We report the lattice parameter a and density of 10 crystals of space group P2_13. All values were obtained from SCAN calculations performed with VASP 6.6.1.

```
crystal,a (Å),density (g/cm³)
ZrSO,5.7167,4.952
SnSO,5.7264,5.899
AlNi,4.5554,6.020
NiSi,4.4488,6.546
CoSi,4.3654,6.948
HfSO,5.6446,8.367
RuSi,4.6741,8.401
RhGe,4.9012,9.903
RuGe,4.8309,10.233
PtSi,4.8841,12.723
```

A comparison of the lattice parameter a with the density yields no discernible pattern across this set.